## Calculated formation energy, bulk modulus and shear modulus of crystals of space group P-3m1

Calculations with SevenNet-0 in SevenNet provided the formation energy, bulk modulus and shear modulus of 18 crystals of space group P-3m1, which are presented in the following table.

```
crystal      formation energy (eV/atom)  bulk modulus (GPa)  shear modulus (GPa)
Au5PdSn6                        -0.2512                  70                  8.8
Ca2PbH6                         -0.2659                  49                 23.3
WMoN2                           -0.3651                 396                128.5
Cd2SnSe3                        -0.4752                  57                 21.9
Pb2SeS                          -0.5570                  45                 20.8
Sc9InSn2B3                      -0.5736                  78                 14.5
BeAl2Ni3                        -0.5897                 171                 32.1
Ta2NbC3                         -0.6079                 305                130.4
VMo2N3                          -0.6990                 368                142.9
Nb4BP2C                         -0.8524                 202                 70.9
TaNb2P3                         -0.8591                 155                 19.8
Sc3C2Cl                         -1.1207                 116                 65.6
Ce2TeS2                         -1.8490                  49                 19.5
Rb2Al2Bi2O7                     -2.0627                  36                 13.4
Nb2GeO6                         -2.0709                 162                 79.7
Sc2GaInO6                       -2.5107                 162                 40.9
LaSc2TiO6                       -3.2082                 140                 37.1
LuYO3                           -3.5731                 154                 40.2
```

With a bulk modulus of 396 GPa, WMoN2 stands at the top of the set. Rb2Al2Bi2O7 stands at the bottom, with 36 GPa. The data suggest a general tendency: where the shear modulus is higher, the bulk modulus is usually higher too. Pb2SeS and Au5PdSn6 go against this tendency. Pb2SeS has the higher shear modulus of the two (20.8 GPa against 8.8 GPa). Yet its bulk modulus is lower: 45 GPa against 70 GPa.